Using CP2K 2026.2 at the PBEsol level, we obtain the minimum direct gap, mean nearest-neighbour distance and formation energy for 6 crystals of space group R-3m that contain nitrogen. The table below summarizes them. The column of mean atomic masses follows from the formulas and owes nothing to the calculations.

```
crystal	minimum direct gap (eV)	mean nearest-neighbour distance (Å)	mean atomic mass (u)	formation energy (eV/atom)
KN3	4.518	1.60	20	-0.22
RbN3	4.363	1.65	32	-0.22
NaN3	4.343	1.53	16	-0.16
LiN3	4.102	1.45	12	-0.21
ScGaN2	2.822	2.17	36	-1.14
Si5GeN8	2.384	1.83	23	-0.96
```

For the formation energy, NaN3 marks the upper end of the table at -0.16 eV/atom, and ScGaN2 marks the lower end at -1.14 eV/atom. The table shows a general tendency for the formation energy to drop as the mean nearest-neighbour distance grows. One exception concerns NaN3 and LiN3: NaN3 has the larger mean nearest-neighbour distance, 1.53 Å compared with 1.45 Å, but its formation energy, -0.16 eV/atom, is higher than the -0.21 eV/atom of LiN3.